### Crystals of three elements compared by minimum direct gaps

Below are 10 crystals of three elements. Their minimum direct gaps were calculated using rSCAN as implemented in VASP. All structures were relaxed with PBEsol before these calculations. The mean atomic mass follows from the formula alone and needs no calculation.

| crystal | minimum direct gap (eV) | mean atomic mass (u) |
|---|---|---|
| CsPbI3 (cubic perovskite) | 1.6 | 144.2 |
| SnPb6Se7 (R-3) | 0.3 | 136.8 |
| YNiSb (half-Heusler) | 1.4 | 89.8 |
| TaBiO4 (Pmn2_1) | 3.0 | 75.7 |
| Li3TlSe2 (Cmme) | 0.3 | 63.9 |
| MgCd4O5 (I-4) | 0.7 | 55.4 |
| AlInP2 (P3m1) | 2.1 | 50.9 |
| Li2PtF6 (P4_2/mnm) | 3.0 | 35.9 |
| SnSiO4 (P6_3mc) | 3.6 | 35.1 |
| Al2GaN3 (P6_3mc) | 3.8 | 27.6 |

The mean atomic mass generally runs against the minimum direct gap: where one is larger, the other is usually lower. Compare CsPbI3 and Li3TlSe2: 1.6 eV against 0.3 eV for the minimum direct gap, but 144.2 u against 63.9 u for the mean atomic mass, so the mean atomic mass of CsPbI3 is higher despite its larger minimum direct gap.